Work function and density of states near the Fermi level of films that contain silicon

Below are 13 films that contain silicon with their work function and density of states near the Fermi level. All values were calculated in VASP 6.6.1 at the r2SCAN level.

| crystal | crystal structure | film | work function (eV) | DOS within 0.2 eV of the Fermi level (states/eV per atom) |
|---|---|---|---|---|
| YbSi(001) | Cmcm | 7.7 Å | 3.6 | 0.54 |
| LaSi(001) | Pnma | 12.0 Å | 3.1 | 0.83 |
| LaNiSi2(001) | Cmcm | 8.2 Å | 3.8 | 0.54 |
| NiPdSi2(010) | Pmmn | 8.2 Å | 4.9 | 0.30 |
| CoPtSi2(001) | P2_1 | 9.4 Å | 5.1 | 0.54 |
| FeSi2(110) | fluorite | 3.8 Å | 4.7 | 0.42 |
| Th2SiGe(010) | Pmc2_1 | 17.6 Å | 3.3 | 0.72 |
| Th3Si2(101) | P4/mbm | 5.4 Å | 3.1 | 1.09 |
| Zr3Ti3SiGe2(10-10) | P-62m | 12.1 Å | 3.5 | 0.83 |
| TiTaSi4(010) | Amm2 | 7.1 Å | 4.8 | 0.41 |
| NiPdSiGe(001) | P2_1 | 16.7 Å | 4.5 | 0.39 |
| Hf3Si2(101) | P4/mbm | 9.6 Å | 3.7 | 0.73 |
| HfSi(100) | Pnma | 3.4 Å | 3.0 | 0.80 |

Range of density of states near the Fermi level: from 0.30 states/eV per atom for NiPdSi2(010) up to 1.09 states/eV per atom for Th3Si2(101). On the whole, crystals with a higher density of states near the Fermi level have a smaller work function, though not without exception.

The trend fails for CoPtSi2(001) and NiPdSiGe(001). Although the density of states near the Fermi level of CoPtSi2(001) is higher (0.54 states/eV per atom, against 0.39 states/eV per atom), its work function is larger, at 5.1 eV against 4.5 eV. Taking only the 3 crystals that contain nickel gives a mean density of states near the Fermi level of 0.41 states/eV per atom. All other entries give 0.69 states/eV per atom.